Listed are 13 crystals that contain aluminium with their Debye temperature and Young's modulus, all computed at the MACE-MPA-0 level in MACE 0.3.16.

```
crystal         structure  elastic Debye temperature (K)  Young's modulus (GPa)
Ti3Al3Co2IrRu3       Imm2                         508.66                 292.72
Al3CoIr2            P-3m1                         431.94                 269.95
TaAlO4               C2/m                         509.67                 200.33
AlCoNi               P3m1                         466.76                 180.29
GdAlO3               C2/m                         457.77                 161.15
AlNiCuRh             Pmm2                         381.79                 156.91
TaNbAl2O8             I-4                         463.04                 152.56
Zr3Al3Cu2Rh         P-62m                         374.47                 137.62
YAl3O6                 Pm                         544.52                 137.55
AlBAsN             Pmc2_1                         429.84                  98.19
AlCu2Au              Pmmm                         248.57                  90.96
Al5SbAs4            I-4m2                         331.89                  82.99
AlGa3Bi3As           Pmm2                         173.74                  44.96
```

- The Debye temperature mostly follows the Young's modulus, being higher in crystals whose Young's modulus is higher.
- Against this, Al3CoIr2 has a higher Young's modulus than YAl3O6 (269.95 GPa against 137.55 GPa) but a lower Debye temperature (431.94 K against 544.52 K).
- The Young's modulus is highest for Ti3Al3Co2IrRu3 and lowest for AlGa3Bi3As, at 292.72 GPa and 44.96 GPa.
- The Young's modulus of Zr3Al3Cu2Rh (137.62 GPa) nearly matches that of YAl3O6 (137.55 GPa), while the Debye temperature differs clearly, 374.47 K against 544.52 K.